For 12 crystals that contain nickel, we calculated Young's modulus and Debye temperature with MACE-MPA-0 in MACE 0.3.16. The results are in the table. Unlike the other columns, the mean atomic mass follows directly from the formula.

| crystal | structure | Young's modulus (GPa) | mean atomic mass (u) | elastic Debye temperature (K) |
|---|---|---|---|---|
| LiGaNiCl6 | P-31c | 52.63 | 38.7 | 307.24 |
| Ni3AuSn2 | P-3m1 | 87.45 | 101.7 | 228.30 |
| LiNi3Cu3Ge | Amm2 | 114.39 | 55.8 | 341.17 |
| CoNi2PtB2 | Fmm2 | 175.83 | 65.5 | 375.24 |
| Ni5Pd | P-3m1 | 193.97 | 66.6 | 408.81 |
| V6NiSi | P-4m2 | 207.82 | 49.1 | 503.67 |
| FeCoNi2 | P4mm | 209.71 | 58.0 | 454.24 |
| FeNiPdPt | P2/m | 216.15 | 104.0 | 356.00 |
| CoNi6Sn | P4/mmm | 224.57 | 66.2 | 445.34 |
| Co6Ni2Si3Ge | Pm | 236.08 | 52.3 | 504.03 |
| Fe2CoNi4Pt | Pmm2 | 256.71 | 75.1 | 447.89 |
| MnCo3Ni3Pt | P-4m2 | 257.39 | 75.4 | 450.15 |

The highest Debye temperature is found for Co6Ni2Si3Ge (504.03 K), the lowest Debye temperature for Ni3AuSn2 (228.30 K). Where the Debye temperature is higher, the Young's modulus is usually higher too. V6NiSi and CoNi6Sn break the trend. With 503.67 K, the Debye temperature of V6NiSi is higher than the 445.34 K of CoNi6Sn. The Young's modulus of V6NiSi is lower, though: 207.82 GPa against 224.57 GPa. Of the crystals, 6 contain cobalt. Their mean Debye temperature is 446.15 K, against 357.53 K for the others.